Here we collect calculated values of the maximum zone-centre phonon frequency without LO shift, mean nearest-neighbour distance, density and band gap for 8 crystals that contain iodine. Every value comes from r2SCAN+D3(BJ) calculations run in GPAW.

```
crystal  structure  max. phonon at Γ, no LO shift (cm⁻¹)  mean nearest-neighbour distance (Å)  density (g/cm³)  band gap (eV)
SnI4         P-43m                                204.16                                2.685              4.5           1.29
ZrI4         P-43m                                249.73                                2.686              4.2           2.82
Hg2ICl        I4mm                                240.57                                2.580              7.4           2.02
SiI4         P-43m                                386.13                                2.445              3.9           2.13
NaI      rock salt                                127.13                                3.199              3.8           4.55
GeI4         P-43m                                249.00                                2.520              4.2           1.24
MgI2     CdI2 type                                265.28                                2.923              4.5           4.17
AsI3          P6_3                                209.24                                2.598              4.6           2.21
```

Of the crystals listed, NaI has the largest band gap (4.55 eV) and GeI4 the smallest (1.24 eV). There is a tendency, rather than a strict rule, for a larger mean nearest-neighbour distance to accompany a larger band gap.

The trend does not hold for SnI4 and SiI4. Although the mean nearest-neighbour distance of SnI4 is larger (2.685 Å against 2.445 Å), its band gap of 1.29 eV is smaller than the 2.13 eV of SiI4. Although SnI4 and ZrI4 are almost matched in mean nearest-neighbour distance (2.685 Å versus 2.686 Å), they are well apart in band gap (1.29 eV versus 2.82 eV).